# Calculated values of maximum gap near the Fermi level, defect formation energy and maximum shift of a host atom across cadmium interstitials

The data set covers 9 cadmium interstitials. For each of them the maximum gap near the Fermi level, defect formation energy and maximum shift of a host atom were calculated in VASP 6.6.1 with PBEsol, and the results are listed in the table.

| crystal | crystal structure | defect | max. gap near the Fermi level (eV) | defect formation energy (eV) | max. shift of a host atom (Å) |
|---|---|---|---|---|---|
| Cd5HgSe3S3 | P3m1 | Cd interstitial, cell of 37 atoms | 0.549 | 0.9 | 1.8 |
| Cd2AsP3 | C2 | Cd interstitial, cell of 25 atoms | 0.248 | 1.3 | 0.3 |
| CdHgSeS | R3m | Cd interstitial, cell of 29 atoms | 0.472 | 1.4 | 1.2 |
| Cd4TeSe2S | Pm | Cd interstitial, −1% biaxial strain in the (001) plane, cell of 33 atoms | 0.245 | 1.6 | 0.2 |
| ZnCd3Te4 | P-43m | Cd interstitial, cell of 33 atoms | 0.465 | 1.7 | 0.2 |
| Cd2TeSe | P-4m2 | Cd interstitial, cell of 33 atoms | 0.227 | 2.0 | 0.1 |
| ZnCd3S4 | P-43m | Cd interstitial, cell of 33 atoms | 0.919 | 2.5 | 0.2 |
| CdTe | zinc blende | Cd interstitial, cell of 33 atoms | 0.220 | 2.5 | 0.1 |
| ZnCdGe2O6 | R3 | Cd interstitial, cell of 41 atoms | 1.284 | 4.2 | 0.4 |

The maximum gap near the Fermi level ranges from 0.220 eV for the Cd interstitial in CdTe up to 1.284 eV for the Cd interstitial in ZnCdGe2O6. Across the table, crystals with a larger maximum gap near the Fermi level tend to have a larger maximum shift of a host atom as well, although the trend is not strict. An example that runs the other way is the Cd interstitial in ZnCd3S4, whose maximum gap near the Fermi level of 0.919 eV is larger than the 0.248 eV of the Cd interstitial in Cd2AsP3, while its maximum shift of a host atom, 0.2 Å, is smaller than the 0.3 Å found for the Cd interstitial in Cd2AsP3. The crystals the Cd interstitial in ZnCdGe2O6 and the Cd interstitial in Cd5HgSe3S3 likewise depart from the tendency. Although the Cd interstitial in ZnCdGe2O6 has the larger maximum gap near the Fermi level of the two, 1.284 eV against 0.549 eV for the Cd interstitial in Cd5HgSe3S3, it shows the smaller maximum shift of a host atom, 0.4 Å against 1.8 Å. The energies listed for the defects assume that the defects are neutral and that atoms are exchanged with the pure elements.